Computed lattice parameter a, minimum direct gap, formation energy and lattice parameter b of crystals of space group P2

The table below lists the lattice parameter a, minimum direct gap, formation energy and lattice parameter b of 6 crystals of space group P2, calculated with PBE in the unnamed code.

| crystal | a (Å) | minimum direct gap (eV) | formation energy (eV/atom) | b (Å) |
|---|---|---|---|---|
| Y2Sc2AlIn3N8 | 5.66 | 1.10 | -0.808 | 6.64 |
| WSn3O8 | 5.03 | 1.11 | -1.664 | 5.83 |
| Si2GeSn3O12 | 5.89 | 1.98 | -1.840 | 5.37 |
| ZrSn3O8 | 4.87 | 2.21 | -2.034 | 5.80 |
| ZrHfTi2O8 | 5.51 | 2.85 | -3.223 | 5.53 |
| HfTi2SnO8 | 5.50 | 3.11 | -2.757 | 5.51 |

Crystals with a higher formation energy generally had a smaller minimum direct gap. Against the tendency, HfTi2SnO8 shows a higher formation energy than ZrHfTi2O8 (-2.757 eV/atom vs. -3.223 eV/atom), while its minimum direct gap is larger (3.11 eV vs. 2.85 eV). The upper end of the minimum direct gap range was 3.11 eV, for HfTi2SnO8. The lower end was 1.10 eV, for Y2Sc2AlIn3N8.